### Results for films that contain gallium: band gap and ionisation energy

The following 6 films that contain gallium were calculated with PBE+D3(BJ). The program was CP2K 2026.2. The table shows their band gap and ionisation energy. The geometries were not relaxed with the same method. They had been relaxed with LDA in advance.

| crystal | crystal structure | film | band gap (eV) | ionisation energy (eV) |
|---|---|---|---|---|
| GaInSb2(11-20) | R3m | 8.9 Å | 0.694 | 4.559 |
| Al3GaSbAs3(010) | Cm | 8.1 Å | 0.939 | 5.135 |
| GaB2AsN2(010) | Cm | 7.5 Å | 1.110 | 5.012 |
| GaAlAs2(010) | Cm | 9.9 Å | 1.419 | 5.144 |
| La2AlGaO6(11-20) | R-3 | 10.8 Å | 3.433 | 6.245 |
| Al3GaO6(0001) | – | 9 Å, Ga at the surface | 4.028 | 6.225 |

Crystals with a higher ionisation energy tend to have a larger band gap as well. The rule is not strict. Al3GaSbAs3(010) is an exception. Its ionisation energy is higher than that of GaB2AsN2(010) (5.135 eV against 5.012 eV). Yet its band gap, 0.939 eV, is smaller than that of GaB2AsN2(010), 1.110 eV.